Calculations with PBE in ABINIT give the gap between filled and empty levels and defect formation energy of 12 point defects in crystals that contain silicon, collected in the table.

| crystal | crystal structure | defect | gap between filled and empty levels (eV) | defect formation energy (eV) |
|---|---|---|---|---|
| ZrHfSi2O8 | I-4 | Hf-on-Si antisite (site 1 of 2), cell of 24 atoms | 4.3 | -1.2 |
| RuSi | P2_13 | Si-on-Ru antisite, cell of 32 atoms | 0.0 | 0.9 |
| Si4Ge | Cm | Cu interstitial, cell of 31 atoms | 0.0 | 1.5 |
| MoSi2 | P6_222 | Mo vacancy, cell of 26 atoms | 0.0 | 1.6 |
| Si2TeS3 | C2 | S vacancy (site 1 of 2), cell of 35 atoms | 1.9 | 2.1 |
| Ge2SiN4 | Cc | Ge-on-Si antisite, cell of 28 atoms | 2.2 | 2.2 |
| HfSiSe | P4/nmm | Si vacancy, cell of 23 atoms | 0.0 | 2.3 |
| Si5GeN8 | Pm | Ge-on-Si antisite (site 2 of 5), cell of 28 atoms | 3.7 | 2.3 |
| Si7Ge | P-43m | Ge vacancy, cell of 31 atoms | 0.0 | 3.7 |
| Si | diamond | Si vacancy, cell of 31 atoms | 0.0 | 3.8 |
| OsSi | P2_13 | Os-on-Si antisite, cell of 32 atoms | 0.0 | 4.0 |
| Si3N4 | P31c | Si interstitial, cell of 29 atoms | 0.8 | 8.4 |

The data give no clear link between the defect formation energy and the gap between filled and empty levels. Averaged over the 3 crystals that contain nitrogen, the defect formation energy is 4.3 eV. The remaining crystals average 2.1 eV. The Si interstitial in Si3N4 has the highest defect formation energy in the table at 8.4 eV, while the Hf-on-Si antisite in ZrHfSi2O8 has the lowest at -1.2 eV.

All defects are neutral, and their energies refer to atoms exchanged with the pure elements.